# Table of volume per atom, transverse speed of sound and maximum zone-centre phonon frequency without LO shift for crystals of space group Cm

Calculated values of volume per atom, transverse speed of sound and maximum zone-centre phonon frequency without LO shift are tabulated for 17 crystals of space group Cm. The method is GFN1-xTB and the program tblite. Unlike the other columns, the mean atomic mass comes directly from the formula.

| crystal | volume per atom (Å³) | transverse speed of sound (km/s) | max. phonon at Γ, no LO shift (cm⁻¹) | mean atomic mass (u) |
|---|---|---|---|---|
| Si3Ge4Sn3 | 25.851 | 2.440 | 361 | 73 |
| Ga3InSbAs3 | 25.409 | 2.072 | 243 | 84 |
| Si5Ge8Sn3 | 24.667 | 2.671 | 358 | 67 |
| Si5Ge5Sn2 | 24.341 | 2.813 | 429 | 62 |
| Si4Ge5Sn | 23.920 | 2.939 | 345 | 59 |
| Ga4SbAs5 | 23.698 | 2.212 | 244 | 78 |
| Si6Ge5Sn | 23.622 | 3.030 | 465 | 54 |
| AlGaInAs3 | 23.546 | 1.947 | 358 | 73 |
| Al3Ga4As7 | 22.978 | 2.523 | 340 | 63 |
| Ga5InP6 | 22.910 | 3.078 | 358 | 54 |
| Al4Ga2As5P | 22.216 | 2.748 | 399 | 54 |
| Al5As4P | 21.577 | 2.893 | 406 | 47 |
| Al4As3P | 21.542 | 2.940 | 393 | 45 |
| Al5AsP4 | 21.455 | 3.759 | 401 | 33 |
| Al4Ga4P7N | 20.765 | 3.493 | 415 | 39 |
| B5P4N | 10.619 | 6.876 | 855 | 19 |
| HfTi5C3N3 | 9.809 | 4.139 | 651 | 41 |

- The highest transverse speed of sound belongs to B5P4N (6.876 km/s) and the lowest to AlGaInAs3 (1.947 km/s).
- The mean atomic mass tends to fall as the transverse speed of sound rises.
- The tendency does not hold for Si4Ge5Sn and Al4Ga2As5P. Although Si4Ge5Sn has the higher transverse speed of sound of the two (2.939 km/s, 2.748 km/s), its mean atomic mass of 59 u is higher than the 54 u of Al4Ga2As5P.
- Crystals that contain nitrogen (3 of them) have an average transverse speed of sound of 4.836 km/s, and the others one of 2.719 km/s.